### Calculated formation energy, mean nearest-neighbour distance and density of states near the Fermi level of crystals of space group Pmm2 that contain silicon

Here the calculated formation energy, mean nearest-neighbour distance and density of states near the Fermi level are shown for 9 crystals of space group Pmm2 that contain silicon. The values come from LDA calculations carried out in SIESTA 5.4.2.

```
crystal     formation energy (eV/atom)  mean nearest-neighbour distance (Å)  DOS within 0.2 eV of the Fermi level (states/eV per atom)
Zr2TiTaSi4                     -0.5629                                2.597                                                      0.448
ZrTi2CoSi4                     -0.5501                                2.430                                                      0.557
ZrTi2NiSi4                     -0.5411                                2.467                                                      0.650
ZrNb3Si4                       -0.4431                                2.594                                                      0.493
CoNiSiGe                       -0.3803                                2.332                                                      0.500
HfTa3Si4                       -0.3685                                2.619                                                      0.410
Ta3NbSi4                       -0.3620                                2.626                                                      0.356
TaSiC2                          0.4356                                1.804                                                      0.378
GeSiC2                          0.6593                                1.773                                                      0.268
```

In this table, a higher density of states near the Fermi level mostly goes along with a lower formation energy. This does not hold for ZrTi2NiSi4 and Zr2TiTaSi4. Although ZrTi2NiSi4 has the higher density of states near the Fermi level of the two (0.650 states/eV per atom against 0.448 states/eV per atom), its formation energy is higher, at -0.5411 eV/atom against -0.5629 eV/atom. Among the crystals, 4 contain zirconium. Their mean formation energy is -0.5243 eV/atom, compared with -0.0032 eV/atom for the remaining ones.